Selected crystals that contain carbon and their calculated elastic constant C13, Young's modulus and minimum optical phonon frequency

This table gives calculated values of the elastic constant C13, Young's modulus and minimum optical phonon frequency for 16 crystals that contain carbon. The calculations used PBEsol and were carried out in the unnamed code. The mean atomic mass follows from the formula of each compound and is included for reference, not as a calculated result.

```
crystal    structure  C13 (GPa)  Young's modulus (GPa)  min. optical phonon at Γ (cm⁻¹)  mean atomic mass (u)
TiTaSi2C4       P3m1        123                  206.9                            71.32                    42
Ta2VCN2         P3m1        138                  532.0                           121.57                    75
Al2GeC      P6_3/mmc         18                  186.3                            61.43                    35
TiAlMoC        P-3m1        105                  309.2                            94.73                    46
TaNbV2C4      P4/mmm        129                  531.3                           124.30                    53
NbV5C3          P31m        114                  216.8                           203.47                    43
LiIn2TlC2      P-6m2         24                   42.4                            28.15                    77
Nb4Ru2CN       P-3m1        178                  241.2                            48.30                    75
Al2CS            R3m         36                  148.6                           143.44                    25
Ti3VC4        I4/mmm        128                  492.6                           271.07                    30
NbAlC2         P-6m2        107                  340.8                           236.09                    36
Ge2Sn3C         P3m1         36                   84.8                            39.38                    86
CO2            I-42d        123                  297.7                           344.61                    15
TaMoC2           P-6        180                  343.1                           100.58                    75
VGaC2           P3m1         91                   94.3                            68.54                    36
HfRuWC         P-6m2        168                  314.2                            47.79                   119
```

In general, the Young's modulus tends to be higher where the elastic constant C13 is higher. One deviation concerns Nb4Ru2CN and Ti3VC4. The elastic constant C13 is higher for Nb4Ru2CN, at 178 GPa against 128 GPa, but the Young's modulus of Nb4Ru2CN, 241.2 GPa, is lower than that of Ti3VC4, 492.6 GPa.

Among the crystals in the table, 4 contain aluminium. Their mean elastic constant C13 is 66 GPa, compared with 119 GPa for the remainder. The highest elastic constant C13 in the table belongs to TaMoC2, with 180 GPa. The lowest elastic constant C13 is that of Al2GeC, with 18 GPa.